Crystals that contain tungsten and their mean nearest-neighbour distance and formation energy

Here we collect the mean nearest-neighbour distance and formation energy of 6 crystals that contain tungsten. The values come from calculations with r2SCAN+D3(BJ), run in GPAW 26.7.0. Unlike the other columns, the mean atomic mass is not computed. It is fixed by the formula.

```json
[
  {"crystal": "Nb2WS6 (P-6m2)", "mean nearest-neighbour distance (Å)": 2.4460, "formation energy (eV/atom)": -1.173, "mean atomic mass (u)": 62},
  {"crystal": "TiWSe4 (Pmma)", "mean nearest-neighbour distance (Å)": 2.5311, "formation energy (eV/atom)": -0.831, "mean atomic mass (u)": 91},
  {"crystal": "WMoSe3S (P3m1)", "mean nearest-neighbour distance (Å)": 2.4871, "formation energy (eV/atom)": -0.767, "mean atomic mass (u)": 91},
  {"crystal": "W4TeSe4S3 (P3m1)", "mean nearest-neighbour distance (Å)": 2.4956, "formation energy (eV/atom)": -0.674, "mean atomic mass (u)": 106},
  {"crystal": "WTeS (R3m)", "mean nearest-neighbour distance (Å)": 2.5194, "formation energy (eV/atom)": -0.497, "mean atomic mass (u)": 114},
  {"crystal": "TaWTe2Se2 (P3m1)", "mean nearest-neighbour distance (Å)": 2.6271, "formation energy (eV/atom)": -0.488, "mean atomic mass (u)": 130}
]
```

The smallest mean nearest-neighbour distance belongs to Nb2WS6 (2.4460 Å). The largest belongs to TaWTe2Se2 (2.6271 Å). In most cases, a larger mean nearest-neighbour distance comes with a higher mean atomic mass. An exception is TiWSe4. Its mean nearest-neighbour distance of 2.5311 Å is larger than the 2.4956 Å of W4TeSe4S3. Its mean atomic mass of 91 u is lower than the 106 u of W4TeSe4S3.